# Worked example: maximum zone-centre phonon frequency without LO shift and minimum optical phonon frequency of crystals of space group C222

Below you will find 8 crystals of space group C222, together with their maximum zone-centre phonon frequency without LO shift and minimum optical phonon frequency. These numbers were calculated using SIESTA and PBEsol.

| crystal | max. phonon at Γ, no LO shift (cm⁻¹) | min. optical phonon at Γ (cm⁻¹) |
|---|---|---|
| In8NiAu | 188.50 | 37 |
| In8AgAu | 153.46 | 27 |
| GaInSb2 | 154.13 | 30 |
| NiAuSn8 | 174.78 | 42 |
| In8AuPd | 159.30 | 32 |
| In2SbP | 215.24 | 22 |
| In8AuSb | 147.76 | 25 |
| InBSb2 | 451.56 | 27 |

If you compare the maximum zone-centre phonon frequency without LO shift with the minimum optical phonon frequency, you will not find any clear pattern here. Splitting the table in two is useful here: the 4 crystals that contain antimony average 26 cm⁻¹ in minimum optical phonon frequency, and the others average 34 cm⁻¹.